# Calculated density and mean nearest-neighbour distance of crystals with the rock-salt structure

The data set covers 13 crystals with the rock-salt structure. Their density and mean nearest-neighbour distance are computed values, from r2SCAN+D3(BJ) calculations run in the unnamed plane-wave code.

\begin{tabular}{lrr}
\hline
crystal & density (g/cm³) & mean nearest-neighbour distance (Å) \\
\hline
ZnO & 7.034 & 2.126 \\
TaC & 14.558 & 2.224 \\
ScN & 4.354 & 2.240 \\
ScC & 3.739 & 2.330 \\
CdO & 8.281 & 2.344 \\
CaO & 3.425 & 2.387 \\
SrO & 5.070 & 2.570 \\
MgSe & 4.274 & 2.717 \\
InS & 5.536 & 2.803 \\
LaSe & 6.455 & 3.038 \\
SrTe & 4.833 & 3.331 \\
BiI & 7.518 & 3.335 \\
BaTe & 5.084 & 3.510 \\
\hline
\end{tabular}

There is no discernible trend connecting density with mean nearest-neighbour distance in this set. SrO and BaTe have nearly the same density (5.070 g/cm³ and 5.084 g/cm³) but clearly different values of mean nearest-neighbour distance (2.570 Å and 3.510 Å). Across the set, mean nearest-neighbour distance ranges from 2.126 Å for ZnO to 3.510 Å for BaTe.